# Calculated birefringence and shear modulus of crystals of space group P6_3/mmc

This table brings together the birefringence and shear modulus of 6 crystals of space group P6_3/mmc. The numbers come from calculations with PBEsol in VASP. Mean atomic masses are included for reference. They come from the formulas, not from the calculations.

<table>
<tr><th>crystal</th><th>mean atomic mass (u)</th><th>birefringence, extraordinary less ordinary index</th><th>shear modulus (GPa)</th></tr>
<tr><td>YAgO2</td><td>57</td><td>−0.0846</td><td>31</td></tr>
<tr><td>CsCl</td><td>84</td><td>0.0461</td><td>3</td></tr>
<tr><td>KLiTe</td><td>58</td><td>−0.0094</td><td>14</td></tr>
<tr><td>YAuO2</td><td>79</td><td>−0.1357</td><td>28</td></tr>
<tr><td>YCuO2</td><td>46</td><td>−0.1340</td><td>35</td></tr>
<tr><td>CaTe</td><td>84</td><td>0.2754</td><td>8</td></tr>
</table>

On the whole, the birefringence and the shear modulus run against each other: where the birefringence is higher, the shear modulus tends to be lower. An exception to this trend shows up with YAgO2 and YAuO2. Although YAgO2 has the higher birefringence of the two (-0.0846 against -0.1357), its shear modulus is higher, at 31 GPa against 28 GPa. Among these crystals, CaTe has the highest birefringence, at 0.2754, while YAuO2 has the lowest birefringence, at -0.1357. In the series YCuO2 -0.1340, YAgO2 -0.0846, YAuO2 -0.1357, only one element changes, moving down its group, but the birefringence does not rise or fall steadily. For the 3 entries that contain oxygen, the mean birefringence comes to -0.1181, while the remaining crystals average 0.1040.